The table lists the density of states near the Fermi level and Fermi velocity of 12 crystals of the WC type, calculated with PBE in SIESTA. The crystal structures had been relaxed with PBEsol before these calculations.

```
crystal  DOS within 0.2 eV of the Fermi level (states/eV per atom)  mean Fermi velocity (×10⁵ m/s)
OsMo                                                           0.8                            4.99
ZrHf                                                           0.9                            3.35
RuMo                                                           0.9                            5.14
IrRu                                                           0.9                            5.30
CoCu                                                           1.0                            3.22
WN                                                             0.5                            7.22
MoC                                                            0.2                            5.76
CoPt                                                           1.0                            3.76
WP                                                             0.4                            6.96
SiC                                                            0.3                           10.76
CoRh                                                           1.1                            3.59
FeNi                                                           0.8                            3.43
```

The density of states near the Fermi level spans from 0.2 states/eV per atom for MoC to 1.1 states/eV per atom for CoRh. Crystals with a higher Fermi velocity tend to have a lower density of states near the Fermi level. RuMo departs from this trend. Its Fermi velocity is higher than that of FeNi (5.14 ×10⁵ m/s against 3.43 ×10⁵ m/s), yet its density of states near the Fermi level is higher (0.9 states/eV per atom against 0.8 states/eV per atom). Crystals that contain cobalt, 3 in number, have a mean density of states near the Fermi level of 1.0 states/eV per atom, whereas the others have one of 0.6 states/eV per atom.